For this report I calculated the distance to the site's neighbours and change in volume per atom of 7 point defects in crystals that contain nitrogen with MACE-MPA-0, using MACE, and the results are collected in the table.

| crystal | crystal structure | defect | mean distance to neighbours (Å) | change in volume (%) |
|---|---|---|---|---|
| Zr3Ti4NbN8 | Pm | 6.25% S | 2.43 | 3.3 |
| TaNb2CN2 | Imm2 | 25% Hf, +1.5% biaxial strain in the (001) plane | 2.25 | -0.5 |
| Ge2SiN4 | P2_1/m | Sb-doped, cell of 28 atoms | 1.97 | 3.6 |
| HfN | NiAs type | 12.5% Zr, −3% biaxial strain in the (0001) plane | 2.26 | 0.3 |
| Zr2Hf3C2N3 | R3m | 16.7% Ta | 2.27 | -0.8 |
| HfTiN2 | P3m1 | 5.56% O | 2.31 | 0.4 |
| ZrN | rock salt | Mo-doped, cell of 32 atoms | 2.30 | -0.8 |

The change in volume per atom and the distance to the site's neighbours do not seem to be related in any clear way here. The distance to the site's neighbours ranges from 1.97 Å for Sb-doped Ge2SiN4 to 2.43 Å for Zr3Ti4NbN8 with 6.25% S. The mean distance to the site's neighbours is 2.33 Å among the 3 crystals that contain zirconium and 2.20 Å among those that do not.